**Mean nearest-neighbour distance and ionisation energy of single layers**

The values in the following table are mean nearest-neighbour distance and ionisation energy for 9 single layers, all computed with r2SCAN+rVV10 in the unnamed plane-wave code.

<table>
<tr><th>crystal</th><th>mean nearest-neighbour distance (Å)</th><th>ionisation energy (eV)</th></tr>
<tr><td>BP</td><td>1.8487</td><td>5.3</td></tr>
<tr><td>MnSb2F12</td><td>1.9086</td><td>8.4</td></tr>
<tr><td>BSb</td><td>2.1412</td><td>4.7</td></tr>
<tr><td>NiBr2</td><td>2.5368</td><td>6.6</td></tr>
<tr><td>CrBr2</td><td>2.5376</td><td>5.3</td></tr>
<tr><td>HfS2</td><td>2.5429</td><td>6.7</td></tr>
<tr><td>InSe</td><td>2.6418</td><td>6.3</td></tr>
<tr><td>InTe</td><td>2.8111</td><td>5.7</td></tr>
<tr><td>GeBi2Te4</td><td>3.0098</td><td>5.4</td></tr>
</table>

There is no clear link between mean nearest-neighbour distance and ionisation energy in this set.